**Calculated shear modulus, bulk modulus and minimum optical phonon frequency of crystals that contain gallium**

The 15 crystals that contain gallium in the table below were treated with PET-MAD-S 1.6+D3(BJ) in UPET, and their calculated shear modulus, bulk modulus and minimum optical phonon frequency are listed.

| crystal | structure | shear modulus (GPa) | bulk modulus (GPa) | min. optical phonon at Γ (cm⁻¹) |
|---|---|---|---|---|
| Ga3In3WO12 | R3 | 51.06 | 166.8 | 82.4 |
| Ga4SbAs2P | Cm | 39.95 | 64.6 | 57.6 |
| AlGa4Sb3AsP | Cm | 35.81 | 59.9 | 55.4 |
| AlGaSbAs | R3m | 33.77 | 60.6 | 58.1 |
| Ga3In3Sb2As4 | Cm | 29.59 | 56.0 | 44.7 |
| GaIn4As5 | Imm2 | 27.60 | 58.4 | 45.2 |
| Al4GaSb5 | R3m | 26.68 | 52.2 | 33.5 |
| GaSe | R3m | 19.34 | 32.8 | 58.1 |
| Ga6TeSe3S2 | Cm | 19.28 | 30.8 | 56.9 |
| AlGa2Tl3Se3S3 | Cm | 17.94 | 31.6 | 38.4 |
| GaIn3Se4 | Pm | 17.00 | 31.1 | 40.3 |
| GaInTeSe | P3m1 | 16.35 | 26.8 | 18.5 |
| GaIn3Se4 | P3m1 | 16.21 | 29.8 | 18.2 |
| GaIn3Te4 | Pm | 14.53 | 25.7 | 35.3 |
| Ga2Te2ICl | P2/m | 8.28 | 18.6 | 12.8 |

In general, the shear modulus tends to be higher where the bulk modulus is higher. AlGaSbAs and AlGa4Sb3AsP depart from this pattern: with 60.6 GPa against 59.9 GPa, AlGaSbAs has the higher bulk modulus, yet its shear modulus of 33.77 GPa is lower than the 35.81 GPa found for AlGa4Sb3AsP. Of the crystals in the table, 4 contain tellurium. Their mean shear modulus is 14.61 GPa, whereas the remaining crystals average 28.63 GPa. At 51.06 GPa, the shear modulus of Ga3In3WO12 is the highest in the set. The lowest value, 8.28 GPa, belongs to Ga2Te2ICl.